Calculated density, mean nearest-neighbour distance and formation energy of crystals of space group F-43m

In the table, 7 crystals of space group F-43m are given with their density, mean nearest-neighbour distance and formation energy, which were obtained from MACE-MPA-0 calculations in MACE. The mean atomic mass column is obtained from the formula alone, not from the calculations.

```
crystal,density (g/cm³),mean nearest-neighbour distance (Å),mean atomic mass (u),formation energy (eV/atom)
MnCoPtGe,11.521,2.614,95.40,-0.220
Al2SbAs,3.945,2.536,62.66,-0.293
YZnAlPd,6.482,2.882,71.92,-0.615
Cr4GaCuS8,3.979,2.337,42.70,-0.687
Cr4AlCuS8,3.737,2.317,39.64,-0.753
CaMgRh4O8,5.837,2.069,43.14,-1.443
BaNaSnBiO6,6.549,2.256,58.40,-1.738
```

Crystals with a higher formation energy tend to have a larger mean nearest-neighbour distance as well. MnCoPtGe and YZnAlPd go against this. Although the formation energy of MnCoPtGe (-0.220 eV/atom) is higher than that of YZnAlPd (-0.615 eV/atom), a smaller mean nearest-neighbour distance is obtained for MnCoPtGe: 2.614 Å against 2.882 Å. Of all crystals in the table, CaMgRh4O8 has the smallest mean nearest-neighbour distance (2.069 Å) and YZnAlPd the largest (2.882 Å).